For this part of the report we calculated the minimum optical phonon frequency, formation energy and basal-plane lattice thermal conductivity at 300 K of 9 crystals that contain zinc using PET-OMat-S+D3(BJ) in UPET 0.3.1, and the results are collected in the table.

<table>
<tr><th>crystal</th><th>min. optical phonon at Γ (cm⁻¹)</th><th>formation energy (eV/atom)</th><th>basal-plane lattice thermal conductivity at 300 K (W/(m K))</th></tr>
<tr><td>ZnCu2GeTe4 (I-42m)</td><td>46.7</td><td>-0.1102</td><td>8.39</td></tr>
<tr><td>Zn2HgTe2Se (I-4m2)</td><td>24.3</td><td>-0.3392</td><td>1.62</td></tr>
<tr><td>CsZnP (P-6m2)</td><td>60.4</td><td>-0.3907</td><td>4.60</td></tr>
<tr><td>CsZnAs (P-6m2)</td><td>58.8</td><td>-0.3919</td><td>3.62</td></tr>
<tr><td>Zn2TeSe (I-42d)</td><td>54.5</td><td>-0.5113</td><td>10.18</td></tr>
<tr><td>Zn3HgSeS3 (R3m)</td><td>42.3</td><td>-0.6395</td><td>3.38</td></tr>
<tr><td>Zn3TeS2 (P3m1)</td><td>39.8</td><td>-0.6449</td><td>8.84</td></tr>
<tr><td>Zn3CdSeS3 (R3m)</td><td>59.9</td><td>-0.7576</td><td>10.66</td></tr>
<tr><td>ZnS (P6_3mc)</td><td>56.4</td><td>-0.8744</td><td>34.23</td></tr>
</table>

Crystals with a higher basal-plane lattice thermal conductivity at 300 K mostly have a lower formation energy. One case that goes against this is ZnCu2GeTe4 compared with Zn3HgSeS3. With a basal-plane lattice thermal conductivity at 300 K of 8.39 W/(m K) against 3.38 W/(m K), ZnCu2GeTe4 has the higher basal-plane lattice thermal conductivity at 300 K, but its formation energy of -0.1102 eV/atom is higher than the -0.6395 eV/atom of Zn3HgSeS3. On average, the formation energy is -0.7291 eV/atom for the 4 crystals that contain sulfur and -0.3487 eV/atom for the rest.